In the table I have put together the mean nearest-neighbour distance, lattice parameter b and band gap of 6 crystals of space group Pm. I calculated every value myself in SIESTA at the BLYP level.

| crystal | mean nearest-neighbour distance (Å) | b (Å) | band gap (eV) |
|---|---|---|---|
| Ti3TaNbRu5 | 2.71 | 3.1359 | 0.0 |
| NbMo3C2N2 | 2.22 | 2.9643 | 0.0 |
| TaNbO5 | 1.95 | 3.9119 | 1.5 |
| YAl2GaN4 | 1.97 | 3.3497 | 2.1 |
| TaNb3O10 | 1.88 | 3.6154 | 2.4 |
| ScAl2GaN4 | 1.95 | 3.2765 | 3.1 |

Of all the crystals in the table, TaNbO5 has the largest lattice parameter b (3.9119 Å) and NbMo3C2N2 the smallest (2.9643 Å). Crystals with a larger mean nearest-neighbour distance mostly have a smaller lattice parameter b, though this is a tendency and not a strict rule.

An example that breaks the pattern is Ti3TaNbRu5 compared with NbMo3C2N2. Its mean nearest-neighbour distance (2.71 Å) is larger than that of NbMo3C2N2 (2.22 Å), and still its lattice parameter b (3.1359 Å) is larger than the 2.9643 Å of NbMo3C2N2. If I only take the 3 crystals that contain tantalum, the mean lattice parameter b is 3.5544 Å. The other crystals give a mean of 3.1968 Å.